The gap between filled and empty levels and maximum atomic spin moment of point defects in crystals that contain silicon compared

Here we look at 6 point defects in crystals that contain silicon. Their gap between filled and empty levels and maximum atomic spin moment, given in the table, come from calculations with PBEsol0 carried out in VASP 6.6.1. Before these calculations, the structures were relaxed with r2SCAN, a different method.

| crystal | crystal structure | defect | gap between filled and empty levels (eV) | max. spin moment of an atom (μB) |
|---|---|---|---|---|
| Si3Sn3N8 | P-6 | C-doped, cell of 28 atoms | 2.922 | 0.4 |
| Si3N4 | I-43d | Si vacancy, cell of 27 atoms | 2.107 | 0.5 |
| Si3Ge3N8 | C2 | Nb-doped, cell of 28 atoms | 2.147 | 0.7 |
| Si7Ge | P-4m2 | Co-doped, cell of 32 atoms | 0.000 | 1.4 |
| CdSiP2 | I-42d | V-doped, cell of 40 atoms | 1.922 | 2.5 |
| SiGe2 | C2/m | 25% Mn | 0.000 | 3.9 |

The maximum atomic spin moment and the gap between filled and empty levels tend to move in opposite directions: where the maximum atomic spin moment is larger, the gap between filled and empty levels is usually smaller. One exception is Nb-doped Si3Ge3N8 compared with the Si vacancy in Si3N4. Its maximum atomic spin moment of 0.7 μB exceeds the 0.5 μB of the Si vacancy in Si3N4, while its gap between filled and empty levels of 2.147 eV is larger than the 2.107 eV of the Si vacancy in Si3N4. For the 3 crystals that contain nitrogen, the maximum atomic spin moment averages 0.5 μB, whereas the remaining crystals have a mean of 2.6 μB.